**Computed band gap and ionisation energy for films with (100) faces that contain phosphorus**

Calculations with SCAN, carried out in VASP, provided the band gap and ionisation energy of the 6 films with (100) faces that contain phosphorus given in the table. The structures used here were obtained from a previous relaxation with r2SCAN.

<table>
<tr><th>crystal</th><th>crystal structure</th><th>film</th><th>band gap (eV)</th><th>ionisation energy (eV)</th></tr>
<tr><td>Ag3PSe4(100)</td><td>Pmn2_1</td><td>15.7 Å</td><td>1.2</td><td>5.53</td></tr>
<tr><td>Al5As3P2(100)</td><td>I-4m2</td><td>7.9 Å</td><td>1.5</td><td>5.73</td></tr>
<tr><td>Al5AsP4(100)</td><td>Imm2</td><td>7.8 Å</td><td>1.7</td><td>5.96</td></tr>
<tr><td>Al2BAsP2(100)</td><td>Imm2</td><td>9.2 Å</td><td>1.1</td><td>5.74</td></tr>
<tr><td>B3P2N(100)</td><td>Imm2</td><td>9.0 Å</td><td>1.4</td><td>5.88</td></tr>
<tr><td>In3SbAsP(100)</td><td>Imm2</td><td>8.9 Å</td><td>0.8</td><td>4.83</td></tr>
</table>

Where the band gap is larger, the ionisation energy is mostly higher too. One deviation from the trend is found when Ag3PSe4(100) is compared with Al2BAsP2(100): with a larger band gap (1.2 eV against 1.1 eV), Ag3PSe4(100) nevertheless has an ionisation energy that is lower (5.53 eV against 5.74 eV). The band gap is largest for Al5AsP4(100) (1.7 eV) and smallest for In3SbAsP(100) (0.8 eV). The mean band gap amounts to 1.4 eV for the 3 crystals that contain aluminium and to 1.1 eV for all other crystals in the table.